The table lists mean nearest-neighbour distance, work function and surface energy for 12 films that contain nickel. All values were calculated with PBEsol in Quantum ESPRESSO 7.5.

| crystal | crystal structure | film | mean nearest-neighbour distance (Å) | work function (eV) | surface energy (J/m²) |
|---|---|---|---|---|---|
| CaNi2Si(10-10) | P6_3/mmc | 3.4 Å | 2.398 | 3.80 | 1.9 |
| NiGe(010) | Pnma | 5.1 Å | 2.304 | 4.56 | 1.7 |
| NiPdSi2(100) | Pmn2_1 | 5.1 Å | 2.278 | 4.57 | 1.7 |
| NiMo2(101) | I4/mcm | 7.4 Å | 2.414 | 4.68 | 3.1 |
| Al6Ni5Pd(001) | C2/m | 12.3 Å | 2.464 | 4.79 | 1.8 |
| NiCu5(110) | P4/mmm | 5.3 Å | 2.461 | 4.84 | 2.0 |
| CoNi(001) | Fd-3m | 3.5 Å | 2.345 | 4.88 | 2.8 |
| CoNiSi4(101) | P4/mmm | 12.3 Å | 2.284 | 4.94 | 1.6 |
| NiAs(11-20) | NiAs type | 7.2 Å | 2.332 | 4.97 | 1.2 |
| NiO(101) | P4_2/mmc | 12.1 Å | 1.837 | 5.09 | 1.2 |
| NiCu(100) | C2/m | 4.0 Å | 2.421 | 5.12 | 2.0 |
| NiO2(110) | I4/m | 20.0 Å | 1.849 | 7.46 | 0.8 |

Al6Ni5Pd(001) has the largest mean nearest-neighbour distance in the table, 2.464 Å. NiO(101) has the smallest mean nearest-neighbour distance, 1.837 Å. There is a tendency here. Crystals with a higher surface energy usually have a larger mean nearest-neighbour distance. Compare CoNi(001) with Al6Ni5Pd(001). CoNi(001) has the higher surface energy (2.8 J/m² against 1.8 J/m²), but its mean nearest-neighbour distance is smaller (2.345 Å against 2.464 Å).